## Calculated densities of states near the Fermi level for crystals that contain gallium

10 crystals that contain gallium with their densities of states near the Fermi level, calculated with PBEsol in Quantum ESPRESSO. Mean atomic mass follows from the formula, not from the calculations.

| crystal | structure | DOS within 0.2 eV of the Fermi level (states/eV per atom) | mean atomic mass (u) |
|---|---|---|---|
| Mn3GaN | Pm-3m | 0.67 | 50 |
| GaInN2 | P-6m2 | 0.02 | 53 |
| Ga2SbN | P3m1 | 0.39 | 69 |
| Ti3Nb3Ga2 | Pmm2 | 1.32 | 70 |
| AlGaInAs3 | I4mm | 0.34 | 73 |
| GaGePbH | P3m1 | 0.15 | 88 |
| La2GaCo2As | Imm2 | 0.85 | 90 |
| Ga4Pb | P4/nbm | 0.45 | 97 |
| AlGaAu | half-Heusler | 0.29 | 98 |
| GaHg3N | Pm-3m | 0.51 | 137 |

Density of states near the Fermi level is highest for Ti3Nb3Ga2 (1.32 states/eV per atom) and lowest for GaInN2 (0.02 states/eV per atom). Between density of states near the Fermi level and mean atomic mass there is no clear trend in these data.